Surface energy and mean nearest-neighbour distance of films that contain tantalum: calculated values

We consider 6 films that contain tantalum. For each of them, surface energy and mean nearest-neighbour distance were calculated with r2SCAN, using VASP.

| crystal | crystal structure | film | surface energy (J/m²) | mean nearest-neighbour distance (Å) |
|---|---|---|---|---|
| TaSi2C3(11-20) | P3m1 | 5.6 Å | 0.528 | 1.758 |
| TaNi3(001) | Pmmn | 9.0 Å | 2.779 | 2.469 |
| TaNbAsP(010) | Cm | 8.4 Å | 2.600 | 2.490 |
| Ta2O5(010) | Cmmm | 6.6 Å | 0.821 | 1.927 |
| TaNbCN(11-20) | P3m1 | 8.9 Å | 2.841 | 2.136 |
| LiTaO2(11-20) | P6_3/mmc | 5.8 Å | 2.381 | 1.958 |

Compare any two crystals in the table. In most cases, the one with the larger mean nearest-neighbour distance also has the higher surface energy. An exception to the trend: TaNbAsP(010) has a larger mean nearest-neighbour distance than TaNbCN(11-20) (2.490 Å against 2.136 Å), but a lower surface energy (2.600 J/m² against 2.841 J/m²). Of all the crystals, TaNbCN(11-20) has the highest surface energy, with 2.841 J/m². At the other end stands TaSi2C3(11-20), with 0.528 J/m².